Calculated values of maximum zone-centre phonon frequency without LO shift and bulk modulus for 17 crystals of space group C2/m follow. Method: PET-OMAD-S. Program: UPET.

| crystal | max. phonon at Γ, no LO shift (cm⁻¹) | bulk modulus (GPa) |
|---|---|---|
| Y2C3N6 | 2085 | 105.0 |
| W6C5 | 760 | 368.3 |
| ZrTiC2 | 720 | 227.1 |
| Sc5AlN6 | 680 | 205.2 |
| Sc5GaN6 | 673 | 194.3 |
| Sc5InN6 | 639 | 197.6 |
| ZrTi5N6 | 618 | 248.9 |
| Ti4NbN5 | 604 | 270.9 |
| NbP2 | 396 | 145.8 |
| AlNi | 388 | 152.9 |
| Al5Tl2 | 340 | 46.7 |
| W3Mo5 | 247 | 273.3 |
| Na2Ag3Cl5 | 199 | 40.4 |
| NaTlSb2Se4 | 180 | 38.4 |
| Pt2IrTe6 | 180 | 65.4 |
| Ge5Sn2Te7 | 145 | 46.7 |
| Sn3Sb2Te6 | 123 | 38.5 |

Of all entries, W6C5 shows the highest bulk modulus (368.3 GPa) and NaTlSb2Se4 the lowest bulk modulus (38.4 GPa). Where the maximum zone-centre phonon frequency without LO shift is higher, the bulk modulus is usually higher too. One case against the trend: for Y2C3N6 the maximum zone-centre phonon frequency without LO shift is 2085 cm⁻¹ and the bulk modulus is 105.0 GPa, for W3Mo5 the maximum zone-centre phonon frequency without LO shift is 247 cm⁻¹ and the bulk modulus is 273.3 GPa. The higher maximum zone-centre phonon frequency without LO shift here comes with the lower bulk modulus. The mean bulk modulus is 50.2 GPa among the 3 crystals that contain tellurium and 179.6 GPa among the others.